Crystals that contain zinc: formation energy and band gap

For 8 crystals that contain zinc we calculated formation energy and band gap with vdW-DF2, using SIESTA 5.4.2, and collected the results in the table.

| crystal | formation energy (eV/atom) | band gap (eV) |
|---|---|---|
| Li2ZnCdF6 (R3) | -3.019 | 3.962 |
| Mg3Zn5O8 (Amm2) | -2.231 | 1.759 |
| Ta2Zn2O7 (C2/m) | -2.734 | 3.384 |
| ZnO (zinc blende) | -1.737 | 0.858 |
| Ti4ZnSiC2 (P-6m2) | -0.667 | 0.000 |
| Zn3HgSe2S2 (P3m1) | -0.780 | 0.000 |
| ZnSnO2 (P4mm) | -1.469 | 1.564 |
| Ti4ZnGaC2 (P-6m2) | -0.664 | 0.000 |

Crystals with a larger band gap mostly have a lower formation energy. ZnSnO2 and ZnO go against this. The band gap is 1.564 eV for ZnSnO2 and 0.858 eV for ZnO, while the formation energy is -1.469 eV/atom for ZnSnO2 and -1.737 eV/atom for ZnO, so ZnSnO2 has the higher formation energy despite its larger band gap.